Films with (100) faces: work function and density of states near the Fermi level

Calculations with optB88-vdW in CP2K 2026.2 gave the work function and density of states near the Fermi level of 9 films with (100) faces. The table below shows the results. Structure relaxation was done earlier, with PBE.

<table>
<tr><th>crystal</th><th>crystal structure</th><th>film</th><th>work function (eV)</th><th>DOS within 0.2 eV of the Fermi level (states/eV per atom)</th></tr>
<tr><td>Cu3Se2(100)</td><td>P-42_1m</td><td>12.8 Å</td><td>5.649</td><td>0.72</td></tr>
<tr><td>Ti2Si3Ge(100)</td><td>C2</td><td>8.5 Å</td><td>4.511</td><td>0.49</td></tr>
<tr><td>CaPd2Ge2(100)</td><td>I4/mmm</td><td>6.5 Å</td><td>4.187</td><td>0.58</td></tr>
<tr><td>WP2(100)</td><td>C2/m</td><td>14.9 Å</td><td>4.903</td><td>0.45</td></tr>
<tr><td>TiPtSi2(100)</td><td>Pmn2_1</td><td>8.1 Å</td><td>4.687</td><td>0.48</td></tr>
<tr><td>TaNi3(100)</td><td>Pmmn</td><td>8.5 Å</td><td>4.965</td><td>0.71</td></tr>
<tr><td>Ti3NbN4(100)</td><td>I4/mmm</td><td>6.4 Å</td><td>3.199</td><td>0.45</td></tr>
<tr><td>Pt3Ge2(100)</td><td>Cmcm</td><td>5.3 Å</td><td>5.319</td><td>0.52</td></tr>
<tr><td>Sr2ZnNiP2F2(100)</td><td>–</td><td>8 Å, Ni at the surface</td><td>3.998</td><td>0.30</td></tr>
</table>

The work function and the density of states near the Fermi level tend to rise together. A larger work function usually goes with a higher density of states near the Fermi level. The tendency does not hold for WP2(100) and CaPd2Ge2(100). The work function of WP2(100) is larger: 4.903 eV against 4.187 eV. But its density of states near the Fermi level is lower: 0.45 states/eV per atom against 0.58 states/eV per atom. The 3 crystals that contain titanium have a mean work function of 4.132 eV. The others have a mean of 4.837 eV.